## Results for films that contain indium: band gap and surface energy

The table below lists the band gap and surface energy of 13 films that contain indium, calculated with PBE in GPAW.

| crystal | crystal structure | film | band gap (eV) | surface energy (J/m²) |
|---|---|---|---|---|
| InS(010) | Pnnm | 10.7 Å | 0.0 | 0.73 |
| InNi4Sb(11-20) | P-6m2 | 6.4 Å | 0.0 | 1.05 |
| InAg3(11-20) | P-6m2 | 6.1 Å | 0.0 | 0.58 |
| Zr2InNi2(100) | P4/mbm | 3.6 Å | 0.0 | 1.82 |
| InSe(110) | rock salt | 4.2 Å | 0.0 | 0.24 |
| InBi(100) | P4/nmm | 12.4 Å | 0.0 | 0.40 |
| InP(10-10) | wurtzite | 14.6 Å | 0.9 | 0.52 |
| InSb(10-10) | wurtzite | 4.1 Å | 1.2 | 0.31 |
| InHO2(110) | Pmn2_1 | 13.6 Å | 1.4 | 0.84 |
| Sc3In2N5(010) | Immm | 4.6 Å | 1.4 | 0.92 |
| AlInAs2(11-20) | R3m | 4.2 Å | 1.8 | 0.44 |
| In2AsP(11-20) | P3m1 | 4.3 Å | 1.9 | 0.38 |
| AlInO3(010) | Cc | 6.1 Å | 2.0 | 1.14 |

With 1.82 J/m², the surface energy of Zr2InNi2(100) is the highest in this table. The surface energy of InSe(110), 0.24 J/m², is the lowest. The band gap does not follow the surface energy in any clear way here.